# Density of states near the Fermi level, surface energy and mean nearest-neighbour distance for a set of films that contain germanium

The table lists the density of states near the Fermi level, surface energy and mean nearest-neighbour distance of 8 films that contain germanium, calculated with PBEsol in VASP.

```
crystal          crystal structure    film  DOS within 0.2 eV of the Fermi level (states/eV per atom)  surface energy (J/m²)  mean nearest-neighbour distance (Å)
CoNiGe2(010)                Pmn2_1   5.3 Å                                                        1.0                    2.3                               2.3503
Ti2Ag2SiGe(100)             Pmn2_1   5.7 Å                                                        0.9                    1.8                               2.5459
TaWSi2Ge2(010)                Amm2   9.3 Å                                                        0.6                    2.2                               2.5905
Na6ZnGe2(010)                 C2/m   5.2 Å                                                        0.3                    0.3                               2.7029
Si2GeSnC2(100)               I-4m2   6.9 Å                                                        0.2                    1.3                               2.0083
Ge4SnC(11-20)                 P3m1   5.8 Å                                                        0.2                    0.3                               2.2405
Pt2SiGe(100)                Pmn2_1   7.3 Å                                                        0.4                    1.5                               2.4026
NbGe2(001)                  I4/mmm  12.7 Å                                                        0.3                    1.4                               2.6676
```

A higher surface energy generally goes with a higher density of states near the Fermi level, although not in every case. A departure from this pattern appears for Si2GeSnC2(100) and Na6ZnGe2(010). The surface energy is higher for Si2GeSnC2(100) (1.3 J/m²) than for Na6ZnGe2(010) (0.3 J/m²), yet the density of states near the Fermi level is lower for Si2GeSnC2(100) (0.2 states/eV per atom) than for Na6ZnGe2(010) (0.3 states/eV per atom).